The effective electron mass and effective hole mass of 11 crystals of space group R3m that contain nitrogen appear in the table that follows. They come from calculations with mBJ, carried out in VASP 6.6.1. All geometries were taken from earlier relaxations with PBEsol. The mean atomic mass listed here is fixed by the formula and is not part of the computed data.

| crystal | mean atomic mass (u) | electron mass (mₑ) | hole mass (mₑ) |
|---|---|---|---|
| Al2GaIn2N5 | 42 | 0.22 | 0.7 |
| InBN2 | 38 | 0.26 | 0.5 |
| GaAlN2 | 31 | 0.29 | 0.7 |
| GaBN2 | 27 | 0.49 | 0.7 |
| AlGaIn2N4 | 48 | 0.19 | 0.5 |
| Al3Ga4N7 | 33 | 0.29 | 0.8 |
| ScBN2 | 21 | 1.47 | 3.2 |
| AlBN2 | 16 | 0.44 | 0.9 |
| Al2Ga2InN5 | 38 | 0.29 | 0.8 |
| ZnSiN2 | 30 | 0.29 | 0.8 |
| AlBAsN | 32 | 0.40 | 0.3 |

As a general tendency, where the mean atomic mass is higher, the effective electron mass is smaller. Compare AlBAsN with ZnSiN2: AlBAsN has the higher mean atomic mass, 32 u as against 30 u, and yet its effective electron mass (0.40 mₑ) is larger than that of ZnSiN2 (0.29 mₑ). If we group together the 5 crystals that contain boron, their effective electron masses average 0.61 mₑ. The other crystals average 0.26 mₑ.